I ran PBEsol calculations in the unnamed plane-wave code for 6 crystals with the rutile structure, and the table below gives the Drude plasma energy and lattice parameter c that came out of them.

| crystal | Drude plasma energy (eV) | c (Å) |
|---|---|---|
| RuO2 | 3.7 | 3.0916 |
| IrO2 | 3.9 | 3.1536 |
| OsO2 | 3.4 | 3.1813 |
| RhO2 | 3.7 | 3.0785 |
| Ti2N | 3.9 | 3.0028 |
| Mo2N | 4.1 | 2.9159 |

The largest lattice parameter c belongs to OsO2 and the smallest lattice parameter c belongs to Mo2N, with values of 3.1813 Å and 2.9159 Å. The lattice parameter c tends to move opposite to the Drude plasma energy, in the sense that crystals whose Drude plasma energy is higher mostly have a smaller lattice parameter c. IrO2 and RhO2 go against the trend. With a Drude plasma energy of 3.9 eV, IrO2 lies above RhO2 at 3.7 eV, while its lattice parameter c is larger, at 3.1536 Å against 3.0785 Å.